## Calculated values of Poisson's ratio, volume per atom, Debye temperature and elastic constant C11 for crystals of three elements

For 10 crystals of three elements, the table gives the Poisson's ratio, volume per atom, Debye temperature and elastic constant C11. The values come from calculations with PBEsol, carried out in GPAW 26.7.0.

| crystal | structure | Poisson's ratio | volume per atom (Å³) | elastic Debye temperature (K) | C11 (GPa) |
|---|---|---|---|---|---|
| Zr3VC4 | Pm-3m | 0.2123 | 11.79 | 745.60 | 517 |
| HfTiB2 | P4/mmm | 0.2901 | 12.68 | 468.58 | 292 |
| AlFe2Mo | Heusler | 0.3664 | 12.17 | 436.49 | 286 |
| ScInO3 | P3m1 | 0.3764 | 11.64 | 392.65 | 276 |
| Cu2RuMo | P4/mmm | 0.3516 | 12.97 | 385.87 | 328 |
| AlGa2As3 | P3m1 | 0.2595 | 23.01 | 343.09 | 134 |
| In2PN | P-4m2 | 0.3251 | 19.94 | 309.00 | 153 |
| MnInF3 | R3m | 0.3649 | 15.22 | 264.08 | 92 |
| Ga2BiAs | P3m1 | 0.2882 | 27.13 | 221.18 | 88 |
| RbBiSe2 | R-3m | 0.2634 | 31.31 | 191.42 | 65 |

The volume per atom ranges from 11.64 Å³ for ScInO3 to 31.31 Å³ for RbBiSe2. Crystals with a higher Debye temperature tend to have a smaller volume per atom. The tendency does not hold for HfTiB2 and ScInO3. Although the Debye temperature is higher for HfTiB2, at 468.58 K compared with 392.65 K, its volume per atom of 12.68 Å³ is larger than the 11.64 Å³ of ScInO3.